The table below lists the net spin moment per atom and mean nearest-neighbour distance of 9 crystals of space group P-3m1, which I calculated with PBEsol in VASP.

| crystal | net moment per atom (μB) | mean nearest-neighbour distance (Å) |
|---|---|---|
| ScMn2InO6 | 0.7 | 1.96 |
| Li2MnO2 | 1.0 | 2.00 |
| CeLu2H9 | 0.1 | 2.12 |
| Ho2SeO2 | 1.6 | 2.39 |
| Co6Ag | 1.4 | 2.42 |
| Co5Pd | 1.4 | 2.44 |
| FeCo2 | 1.9 | 2.44 |
| Ni5Pt | 0.6 | 2.45 |
| TiCrSb2 | 0.5 | 2.71 |

- I see no clear relation between mean nearest-neighbour distance and net spin moment per atom in this table.
- TiCrSb2 has the largest mean nearest-neighbour distance in the table, at 2.71 Å, and ScMn2InO6 the smallest mean nearest-neighbour distance, at 1.96 Å.
- With values of 2.44 Å and 2.45 Å, Co5Pd and Ni5Pt are almost equal in mean nearest-neighbour distance, yet their net spin moment per atom differs clearly: 1.4 μB against 0.6 μB.